### Computed minimum direct gap and volume per atom for a set of crystals that contain aluminium

For each of 9 crystals that contain aluminium, we calculated the minimum direct gap and volume per atom with HSE06, using VASP 6.6.1, and the results are collected in the table below.

```
crystal	structure	minimum direct gap (eV)	volume per atom (Å³)
AlCuS2	R-3m	3.4	18.6
AlAgS2	R-3m	3.2	19.7
AlAuS2	R-3m	3.1	19.4
Li2AlGaTe4	Pc	2.7	29.9
LaAlAu2O4	C2/m	2.5	15.0
Al2Ag2TeSe3	C2	2.2	26.2
Al3InAs4	Pmm2	2.0	24.1
Al2BP3	Imm2	1.9	17.2
AlGa2InAs4	Amm2	1.2	24.1
```

Of all the crystals in the table, AlCuS2 has the largest minimum direct gap, at 3.4 eV, and AlGa2InAs4 the smallest minimum direct gap, at 1.2 eV. We looked for a connection between volume per atom and minimum direct gap in these data but found none that is clear. If we separate out the 3 crystals that contain sulfur, their minimum direct gap averages 3.2 eV, against 2.1 eV for the others.